**Crystals of space group R-3c: mean nearest-neighbour distance, band gap and lattice parameter c**

Take 7 crystals of space group R-3c. Their mean nearest-neighbour distance, band gap and lattice parameter c were worked out with revPBE+D3(BJ) in CP2K, and that is what the table shows.

```
crystal  mean nearest-neighbour distance (Å)  band gap (eV)  c (Å)
LiS3N                                   1.84           0.00  16.45
In2S3                                   2.55           0.52  17.41
Ga2S3                                   2.37           0.72  16.46
Ga2O3                                   1.95           2.49  13.54
GaF3                                    1.93           4.77  13.38
Al2O3                                   1.85           6.35  12.96
AlF3                                    1.81           8.15  12.57
```

On the whole, the larger the band gap, the smaller the lattice parameter c, as a rule rather than without fail. The tendency does not hold for every pair. In2S3 has the larger band gap (0.52 eV against 0.00 eV for LiS3N), yet its lattice parameter c of 17.41 Å is larger than that of LiS3N, at 16.45 Å.

In2S3 comes out with the largest lattice parameter c in the table, 17.41 Å, while AlF3 has the smallest, 12.57 Å. The mean lattice parameter c is 16.77 Å for the 3 crystals that contain sulfur and 13.11 Å for all the rest.